Table of ionisation energy and electron affinity for single layers

Here are ionisation energy and electron affinity for 11 single layers. The calculations used TPSS and were carried out in VASP 6.6.1. Geometries were taken from a PBE+D3(BJ) relaxation done beforehand.

\begin{tabular}{lrr}
\hline
crystal & ionisation energy (eV) & electron affinity (eV) \\
\hline
AlCl3 & 8.00 & 2.129 \\
Mg2SnBr6 & 6.37 & 3.388 \\
MnBi2Te4 & 4.75 & 3.988 \\
MoS2 & 5.97 & 4.170 \\
Bi2Te3 & 5.43 & 4.293 \\
InSe & 6.06 & 4.297 \\
BiSbTeSe2 & 5.65 & 4.664 \\
CdMoTeO6 & 8.11 & 4.758 \\
Bi2Se3 & 6.01 & 4.997 \\
SnS2 & 6.83 & 5.156 \\
ZrSnS4 & 6.62 & 6.253 \\
\hline
\end{tabular}

Knowing the ionisation energy of a crystal here says little about its electron affinity. Compare AlCl3 with CdMoTeO6. Their ionisation energies nearly match, at 8.00 eV and 8.11 eV. Their electron affinities do not, at 2.129 eV and 4.758 eV.